# Table of mean nearest-neighbour distance and surface energy: films that contain indium

This table holds the mean nearest-neighbour distance and surface energy of 8 films that contain indium. All values were computed in the unnamed code at the PBE level.

```
crystal,crystal structure,film,mean nearest-neighbour distance (Å),surface energy (J/m²)
YScInN3(100),Imm2,10.0 Å,2.17,1.98
ScAlIn2N4(010),Cm,6.9 Å,1.97,1.30
InN(10-10),wurtzite,15.5 Å,2.14,1.19
AlIn2As2N(100),Imm2,5.8 Å,2.29,0.47
InAuSn(001),C2/m,5.8 Å,2.88,0.32
AlGa2In2Sb5(11-20),R3m,4.5 Å,2.70,0.32
In3AsP2(110),P4mm,8.5 Å,2.59,0.31
Ga3InSb2As2(11-20),P3m1,4.3 Å,2.51,0.27
```

The mean nearest-neighbour distance is largest for InAuSn(001) (2.88 Å) and smallest for ScAlIn2N4(010) (1.97 Å). As a tendency, the crystals with the higher surface energies are those with the smaller mean nearest-neighbour distances, with some exceptions. Compare InAuSn(001) and Ga3InSb2As2(11-20): the surface energy is 0.32 J/m² for InAuSn(001) and 0.27 J/m² for Ga3InSb2As2(11-20), while the mean nearest-neighbour distance is 2.88 Å and 2.51 Å. So here the higher surface energy goes with the larger mean nearest-neighbour distance.